Electron affinity and band gap of films with (100) faces that contain oxygen

Data: electron affinity and band gap of 16 films with (100) faces that contain oxygen, each value calculated in GPAW 26.7.0 with PBE. The crystal structures had been relaxed with PBEsol beforehand.

| crystal | crystal structure | film | electron affinity (eV) | band gap (eV) |
|---|---|---|---|---|
| HfO2(100) | P4_2/nmc | 16.0 Å | 1.780 | 3.69 |
| Li2GeO3(100) | Cmc2_1 | 9.6 Å | 2.320 | 3.83 |
| ZrO2(100) | P4_2/nmc | 14.3 Å | 2.540 | 3.29 |
| SiO2(100) | P4_12_12 | 5.0 Å | 2.744 | 5.78 |
| ZrTiO4(100) | I-4m2 | 3.9 Å | 3.637 | 3.51 |
| LaTaSi2O8(100) | I-4m2 | 10.3 Å | 3.828 | 3.10 |
| GaNO4(100) | I-4 | 9.1 Å | 4.268 | 3.14 |
| HfTiO4(100) | C2 | 7.3 Å | 4.453 | 3.20 |
| CdSO4(100) | Pmn2_1 | 9.8 Å | 4.578 | 2.87 |
| GaPO4(100) | I-4 | 4.9 Å | 4.712 | 3.08 |
| TiO2(100) | rutile | 4.6 Å | 4.752 | 3.20 |
| Ta3P3S2O13(100) | – | 10 Å, S at the surface | 4.762 | 1.31 |
| Hf3Se2O4(100) | – | 8 Å, Se at the surface | 4.787 | 0.87 |
| Hf2SeO3(100) | – | 10 Å, Se at the surface | 4.799 | 0.77 |
| SnSiO4(100) | Pmn2_1 | 7.4 Å | 5.791 | 0.41 |
| GeO2(100) | – | 11 Å, O at the surface | 6.192 | 1.95 |

The band gap tends to fall as the electron affinity rises. An exception: TiO2(100), with a larger electron affinity than LaTaSi2O8(100) (4.752 eV against 3.828 eV), has a band gap of 3.20 eV, which is larger than the 3.10 eV of LaTaSi2O8(100). The largest electron affinity belongs to GeO2(100) (6.192 eV), the smallest electron affinity to HfO2(100) (1.780 eV).